## Overview of maximum gap near the Fermi level and maximum atomic spin moment in point defects in crystals that contain oxygen

For this table we calculated the maximum gap near the Fermi level and maximum atomic spin moment of 15 point defects in crystals that contain oxygen, using PBEsol as implemented in GPAW. The geometries going into these calculations come from a prior relaxation with PBE.

| crystal | crystal structure | defect | max. gap near the Fermi level (eV) | max. spin moment of an atom (μB) |
|---|---|---|---|---|
| MgZnO2 | P3m1 | 16.7% N, +0.8% biaxial strain in the (0001) plane | 1.2 | 0.23 |
| MnSO4 | Cmcm | S interstitial, cell of 37 atoms | 1.3 | 4.43 |
| SiO2 | Pna2_1 | Cu interstitial, cell of 25 atoms | 1.5 | 0.24 |
| Ga3InO6 | R3 | In vacancy, cell of 39 atoms | 1.6 | 0.31 |
| LaHO | P4/nmm | 12.5% N | 1.9 | 0.20 |
| Zr3GeO8 | I-42m | 8.33% V | 2.0 | 0.91 |
| ZrHfO4 | I-4m2 | Bi-doped, cell of 30 atoms | 2.4 | 0.17 |
| MgZnW2O8 | P2 | Cl-doped, cell of 24 atoms | 2.5 | 0.59 |
| Na2CaOF2 | P4/mmm | Na vacancy, cell of 23 atoms | 2.9 | 0.16 |
| TaAsO5 | P4/nmm | Ta vacancy, cell of 27 atoms | 3.0 | 0.92 |
| AlGaO3 | R-3 | 25% Zn | 3.0 | 0.11 |
| Al2GaInO6 | R3 | Ti-doped, cell of 40 atoms | 3.2 | 0.73 |
| HfGeO4 | P6_3mc | Bi-doped, cell of 36 atoms | 3.4 | 0.16 |
| Al2O3 | R-3c | Sn-doped, cell of 40 atoms | 3.4 | 0.26 |
| Al3GaO6 | R3 | Ga vacancy, cell of 39 atoms | 4.2 | 0.29 |

We see no clear connection between maximum gap near the Fermi level and maximum atomic spin moment across these crystals. Among the crystals in the table, the S interstitial in MnSO4 has the largest maximum atomic spin moment at 4.43 μB, and AlGaO3 with 25% Zn has the smallest at 0.11 μB.